**Heat capacity at 300 K, entropy at 298 K and effective electron mass computed for crystals of space group Pm-3m that contain fluorine**

Here are 11 crystals of space group Pm-3m that contain fluorine with their heat capacity at 300 K, entropy at 298 K and effective electron mass. The values were calculated with PBEsol, using VASP 6.6.1.

```
crystal,isobaric heat capacity at 300 K (J/(K·mol of atoms)),entropy at 298 K (J/(K·mol of atoms)),electron mass (mₑ)
CaPb3F8,24.34,33,2.34
Cd3PbF8,23.72,30,1.99
SrPb3F8,24.46,34,1.12
Ca3PbF8,23.20,26,1.08
Sr3PbF8,23.59,29,1.05
BaPb3F8,24.97,36,1.01
K4HF3,23.25,31,0.93
Cs4HF3,24.32,44,0.63
RbK3F4,25.00,36,0.52
Rb3KF4,25.26,39,0.48
Cs3RbF4,25.76,46,0.42
```

Of the crystals in the table, CaPb3F8 has the largest effective electron mass (2.34 mₑ) and Cs3RbF4 the smallest effective electron mass (0.42 mₑ). On the whole, the effective electron mass goes down as the entropy at 298 K goes up: where the entropy at 298 K is higher, the effective electron mass is mostly smaller. An example that does not fit is CaPb3F8, whose entropy at 298 K of 33 J/(K·mol of atoms) is higher than the 26 J/(K·mol of atoms) of Ca3PbF8, while its effective electron mass, at 2.34 mₑ, is larger than the 1.08 mₑ of Ca3PbF8. Take CaPb3F8 2.34 mₑ, SrPb3F8 1.12 mₑ, BaPb3F8 1.01 mₑ. Only one element is replaced each time, by the next one down the same group, and the effective electron mass goes down at each step. Averaged over the 6 crystals that contain lead, the effective electron mass is 1.43 mₑ. For the remaining crystals the mean is 0.60 mₑ.